### Electron affinity, ionisation energy and band gap calculated for films that contain aluminium

The table contains 11 films that contain aluminium together with their electron affinity, ionisation energy and band gap, which were calculated with PBE in GPAW. The crystal structures used here had been relaxed beforehand with PBEsol.

| crystal | crystal structure | film | electron affinity (eV) | ionisation energy (eV) | band gap (eV) |
|---|---|---|---|---|---|
| AlN(001) | rock salt | 22.2 Å | 1.3 | 4.651 | 3.30 |
| AlCuSe2(110) | I-42d | 3.9 Å | 3.0 | 5.548 | 2.55 |
| AlGaB2N4(010) | Cm | 7.1 Å | 3.1 | 5.238 | 2.09 |
| AlP(10-10) | wurtzite | 10.0 Å | 3.9 | 5.713 | 1.82 |
| Al2PN(11-20) | P3m1 | 6.9 Å | 3.7 | 5.290 | 1.55 |
| AlInP2(010) | Pmc2_1 | 20.8 Å | 3.9 | 5.330 | 1.44 |
| Al2In3As2P3(010) | Cm | 8.2 Å | 3.9 | 5.175 | 1.31 |
| AlInAsP(010) | Pm | 14.3 Å | 4.2 | 5.120 | 0.92 |
| AlGaSbP(11-20) | P3m1 | 6.1 Å | 4.5 | 4.903 | 0.44 |
| Al6Sb3AsP2(010) | Cm | 18.6 Å | 4.2 | 4.576 | 0.41 |
| AlGaInAs3(11-20) | P3m1 | 6.2 Å | 4.7 | 5.002 | 0.35 |

- The largest band gap in the table was found for AlN(001), at 3.30 eV, while the smallest band gap was that of AlGaInAs3(11-20), at 0.35 eV.
- When the crystals were compared, those with a larger electron affinity mostly had a smaller band gap.
- The trend was broken by AlP(10-10) and Al2PN(11-20): although the electron affinity of AlP(10-10) (3.9 eV) was larger than that of Al2PN(11-20) (3.7 eV), its band gap (1.82 eV) was larger than that of Al2PN(11-20) (1.55 eV).
- The 3 crystals that contain nitrogen had a mean band gap of 2.31 eV, while the mean for the remaining crystals was 1.16 eV.